## Calculated change in volume per atom and distance to the site's neighbours for point defects in crystals that contain tin

For 10 point defects in crystals that contain tin, change in volume per atom and distance to the site's neighbours were calculated with vdW-DF-cx in SIESTA and are given in the table.

| crystal | crystal structure | defect | change in volume (%) | mean distance to neighbours (Å) |
|---|---|---|---|---|
| NbSn2S6 | P-3m1 | 25% In | -0.8 | 2.6127 |
| Hf3SnO8 | Immm | Al-doped, cell of 24 atoms | -2.6 | 1.9841 |
| SnSeS | P3m1 | 25% Sb | 0.5 | 2.7946 |
| SnO | P4/nmm | 6.25% Sb | -2.1 | 2.1643 |
| GeSnTeSe | Pmn2_1 | 25% Bi, −3% biaxial strain in the (010) plane | 0.3 | 2.9886 |
| SnS2 | P6_3mc | Ag-doped, cell of 24 atoms | -2.6 | 2.5637 |
| MnNi2Sn | Heusler | 25% Mg | 1.5 | 2.6507 |
| CdCu2SnO4 | C2/m | 25% Zn | 2.2 | 1.9005 |
| Ca3SnO | Pm-3m | As-doped, cell of 40 atoms | -0.9 | 3.3725 |
| Zr3Sn | Pm-3n | 25% Ge | -2.0 | 3.0359 |

The data gave no sign of a clear link between distance to the site's neighbours and change in volume per atom. Although GeSnTeSe with 25% Bi and Zr3Sn with 25% Ge were close in distance to the site's neighbours (2.9886 Å, 3.0359 Å), their change in volume per atom was not: 0.3 % for GeSnTeSe with 25% Bi, -2.0 % for Zr3Sn with 25% Ge.